The following table gives calculated density and volume per atom for 19 crystals that contain magnesium. The calculations used PBE as implemented in GPAW. PBE usually gives volumes slightly larger than measured, and therefore densities slightly too low.

```
crystal       structure  density (g/cm³)  volume per atom (Å³)
MgScAg2          P4/mmm            6.060                19.523
Mg2ZnCdSe4         P4mm            5.291                21.274
Mg3SiSn2N6         P31m            4.451                13.134
Rb3NaMg4F12       Im-3m            3.675                13.660
MgAg4Ge           P-6m2            8.069                18.125
MgZn2O3            P3m1            4.574                12.286
MgCu3S4            P4mm            3.711                19.195
SrMgB8           Pmn2_1            3.314                 9.942
MgCdSeS             R3m            3.913                26.285
MgZnTe2            Cmmm            4.272                33.517
Mg3Bi        Cu3Au type            4.778                24.494
Rb2CaMgF6         Fm-3m            3.624                16.006
MgV2GeO8           Amm2            3.805                11.885
MgZrO3              R3c            4.632                11.724
SrMgTi2O6          I4mm            3.745                13.464
MgZn            WC type            4.015                18.547
MgZnO2               Cm            4.119                12.264
MgCr4Se8            R3m            5.157                21.401
MgCo6P4           P-6m2            6.603                11.472
```

Of all entries, the largest volume per atom belongs to MgZnTe2 (33.517 Å³) and the smallest volume per atom to SrMgB8 (9.942 Å³). Across the table, the density and the volume per atom vary without a recognizable connection. Density is obtained by dividing the mean atomic mass by the volume per atom. When the mass is given in u and the volume in Å³, the factor 1.6605 converts the result to g/cm³.